HSE06 calculations in the unnamed code supply the maximum atomic spin moment and distance to the site's neighbours for the 10 point defects in crystals that contain tantalum of this table.

| crystal | crystal structure | defect | max. spin moment of an atom (μB) | mean distance to neighbours (Å) |
|---|---|---|---|---|
| YTaO4 | P2/c | Sr-doped, cell of 24 atoms | 0.228 | 2.5356 |
| TaBiO4 | P-1 | Ge-doped, cell of 24 atoms | 0.204 | 2.4329 |
| Ta2VO6 | P4_2/mnm | S-doped, cell of 36 atoms | 2.386 | 2.3172 |
| Ta3Au | Pm-3n | V-doped, cell of 32 atoms | 1.898 | 3.0107 |
| Ta2O5 | Pmmn | 25% Mn | 2.571 | 1.9036 |
| LiTaO3 | R3c | Sc-doped, cell of 70 atoms | 0.583 | 2.0703 |
| TaAlCo2 | Heusler | Cd-doped, cell of 32 atoms | 1.396 | 2.6523 |
| TaAl3 | I4/mmm | Fe-doped, cell of 36 atoms | 3.438 | 2.8068 |
| CaTa4O11 | P6_322 | P-doped, cell of 32 atoms | 0.532 | 2.5267 |
| TaNO | C2/m | Ge-doped, cell of 36 atoms | 0.601 | 2.0250 |

Of the crystals listed, V-doped Ta3Au has the largest distance to the site's neighbours, at 3.0107 Å, and Ta2O5 with 25% Mn the smallest, at 1.9036 Å. No clear link between the distance to the site's neighbours and the maximum atomic spin moment appears in these data. Crystals that contain oxygen, 7 in number, average 2.2588 Å in distance to the site's neighbours. The remaining ones average 2.8233 Å.